We calculate the electron affinity and minimum direct gap of 10 films with (010) faces with r2SCAN in GPAW, and the table below gives the results.

```
crystal,crystal structure,film,electron affinity (eV),minimum direct gap (eV)
TiSiO4(010),Cmmm,12.6 Å,6.44,1.504
Al2InBi2As(010),Cm,4.5 Å,3.48,1.544
CdP2(010),Pna2_1,8.2 Å,4.13,1.028
ZrTiO4(010),P2_1/m,7.7 Å,3.45,4.250
ZnWO4(010),P2/c,11.4 Å,4.05,3.550
Ta2O5(010),Cmmm,6.5 Å,3.50,3.461
HfO2(010),Pca2_1,10.0 Å,3.28,4.160
ZrHfO4(010),Pmmn,7.1 Å,2.09,4.107
TaNbO5(010),P2_1/m,5.7 Å,3.70,2.923
MgCd2Te2Se(010),Cm,6.7 Å,3.54,2.271
```

ZrHfO4(010) gives the smallest electron affinity we find in this table, 2.09 eV, while TiSiO4(010) gives the largest electron affinity, 6.44 eV. Sorting the rows by electron affinity shows that the minimum direct gap mostly drops along the way, so a larger electron affinity tends to mean a smaller minimum direct gap. ZnWO4(010) and Al2InBi2As(010) go against this tendency. The electron affinity of ZnWO4(010) is larger (4.05 eV against 3.48 eV), yet its minimum direct gap is larger (3.550 eV against 1.544 eV).